Computed density and volume per atom for a set of crystals that contain aluminium

The following table gives calculated values for the density and volume per atom of 16 crystals that contain aluminium. The calculations were carried out in VASP with OFR2. The mean atomic mass given in the table is not a result of the calculations. It follows directly from the chemical formula.

```
crystal    structure  mean atomic mass (u)  density (g/cm³)  volume per atom (Å³)
Hf2Al3Ir        R-3m                105.02             10.7                16.368
BaAl2AuGe       I4mm                 92.18              7.0                21.866
Nb6AlSb         Pm-3                 88.27              8.3                17.629
AlGaAu2S4        I-4                 77.36              6.2                20.718
Nb2Al3Pt    P6_3/mmc                 76.97              8.3                15.398
AlSb       NiAs type                 74.37              5.4                23.081
AlAgSe2     P6_3/mmc                 73.20              5.3                22.781
AlCuSn          Ima2                 69.75              6.8                17.097
Al4Sb3As       Pm-3m                 68.52              5.2                21.960
GaAl3As4         R3m                 56.29              4.1                22.651
AlAs       rock salt                 50.95              4.7                18.090
TiAl5Rh       P4/mmm                 40.81              4.3                15.838
TiNb3Al12      Im-3m                 40.65              4.4                15.477
Al2Cu         I4/mcm                 39.17              4.5                14.321
TiNbAl6       P4/mmm                 37.83              4.1                15.436
Ti3NbAl12      Im-3m                 35.02              3.8                15.386
```

Broadly speaking, the density increases with the mean atomic mass in this set, so that a higher mean atomic mass generally means a higher density. Not every crystal fits this picture. For GaAl3As4 the mean atomic mass is 56.29 u, which is higher than the 39.17 u of Al2Cu, but for Al2Cu the density is 4.5 g/cm³, and that of GaAl3As4, 4.1 g/cm³, is lower. Density is mean atomic mass over volume per atom, and both quantities matter. The atoms of GaAl3As4 are heavier than those of Al2Cu, but they also occupy more space, 22.651 Å³ against 14.321 Å³. This larger volume per atom is what makes GaAl3As4 the less dense of the two. Of the crystals in the table, Hf2Al3Ir has the highest density, 10.7 g/cm³, and Ti3NbAl12 has the lowest, 3.8 g/cm³. It is useful to divide the table into two groups. For the 4 crystals that contain titanium, the mean density is 4.2 g/cm³. For the other crystals it is 6.4 g/cm³.